# Density of states near the Fermi level and magnetocrystalline anisotropy per volume of crystals of space group P4/mmm

We ran PBEsol calculations in GPAW for 7 crystals of space group P4/mmm. The table gives the resulting density of states near the Fermi level and magnetocrystalline anisotropy per volume for each of them.

```
crystal   DOS within 0.2 eV of the Fermi level (states/eV per atom)  magnetic anisotropy per volume, positive for an easy axis (MJ/m³)
GaCo4Ni3                                                       1.21                                                              1.744
MnFe2Co                                                        1.12                                                              0.094
Ti2Al5Co                                                       0.60                                                              0.068
Sc2CoSn                                                        0.59                                                              0.007
Sc2GaCo                                                        0.51                                                              0.015
Sc2AlCo                                                        0.51                                                              0.030
Sc2InCo                                                        0.50                                                             −0.029
```

On the whole, a higher magnetocrystalline anisotropy per volume tends to come with a higher density of states near the Fermi level. Sc2AlCo and Sc2CoSn go against this tendency. With a magnetocrystalline anisotropy per volume of 0.030 MJ/m³, Sc2AlCo is above Sc2CoSn (0.007 MJ/m³), while the density of states near the Fermi level of Sc2AlCo, 0.51 states/eV per atom, is lower than that of Sc2CoSn, 0.59 states/eV per atom. The series Sc2AlCo 0.030 MJ/m³, Sc2GaCo 0.015 MJ/m³, Sc2InCo -0.029 MJ/m³ shows a steady drop in the magnetocrystalline anisotropy per volume as the element moves down the group. If you take only the 4 crystals that contain scandium, the mean magnetocrystalline anisotropy per volume is 0.006 MJ/m³, compared with 0.635 MJ/m³ for the rest.